The table below lists the density and volume per atom of 7 elemental crystals. I calculated all values with HSE06 in VASP.

| crystal | structure | density (g/cm³) | volume per atom (Å³) |
|---|---|---|---|
| W | bcc | 19.48 | 15.67 |
| Hf | bcc | 13.55 | 21.87 |
| Nb | bcc | 8.87 | 17.39 |
| Nb | fcc | 8.27 | 18.65 |
| In | fcc | 7.12 | 26.78 |
| Rb | fcc | 1.54 | 92.04 |
| Ca | I4/mmm | 1.50 | 44.41 |

I find the largest volume per atom for Rb (92.04 Å³) and the smallest for W (15.67 Å³). The volume per atom and the density tend to move in opposite directions: where the volume per atom is larger, the density is mostly lower. The tendency does not hold for Hf and Nb (bcc): although the volume per atom of Hf (21.87 Å³) is larger than that of Nb (bcc) (17.39 Å³), the density of Hf (13.55 g/cm³) is higher than that of Nb (bcc) (8.87 g/cm³). Heavier atoms make Hf the denser crystal, even with its larger volume per atom: the mean atomic mass is 178.49 u for Hf and 92.91 u for Nb (bcc).